Here we look at 13 crystals that contain zinc. Their minimum direct gaps were calculated with PBEsol in VASP and are given in the table. The crystal structures had been relaxed with PBE before these calculations. We list the mean atomic mass for reference. It is worked out from the formula, not from the calculations.

```
crystal             minimum direct gap (eV)  mean atomic mass (u)
Ba3ZnP2Se (P4/mmm)                     0.69                  88.3
Ba3ZnP2O (P4/mmm)                      0.44                  79.3
ZnCd2SeS2 (P3m1)                       0.51                  72.2
Zn6Te2SeS3 (P31m)                      0.56                  68.6
MgZnSe2 (P3m1)                         1.44                  61.9
ZnS (R3m)                              1.91                  48.7
ZnCdSiO4 (Pmma)                        1.04                  38.6
Zn2GeO4 (I-42m)                        1.97                  38.2
Li4Zn4AsP3 (P-43m)                     0.94                  38.1
MgZnGe4O10 (Amm2)                      1.81                  33.8
Mg3Zn5O8 (Pm)                          1.42                  33.0
Mg4ZnO5 (R-3m)                         3.15                  24.3
MgZnSi4O10 (Amm2)                      4.21                  22.6
```

The mean atomic mass and the minimum direct gap mostly move in opposite directions here. MgZnSe2 and Li4Zn4AsP3 go against this. Although MgZnSe2 has the higher mean atomic mass of the two, 61.9 u against 38.1 u, its minimum direct gap is larger, 1.44 eV against 0.94 eV. If we split the table, the 5 crystals that contain magnesium come to a mean minimum direct gap of 2.41 eV, compared with 1.01 eV for the others. The largest minimum direct gap belongs to MgZnSi4O10 (4.21 eV). The smallest minimum direct gap belongs to Ba3ZnP2O (0.44 eV).

Calculations of this kind do not show whether all of these crystals can actually be made, and some of them exist only on paper.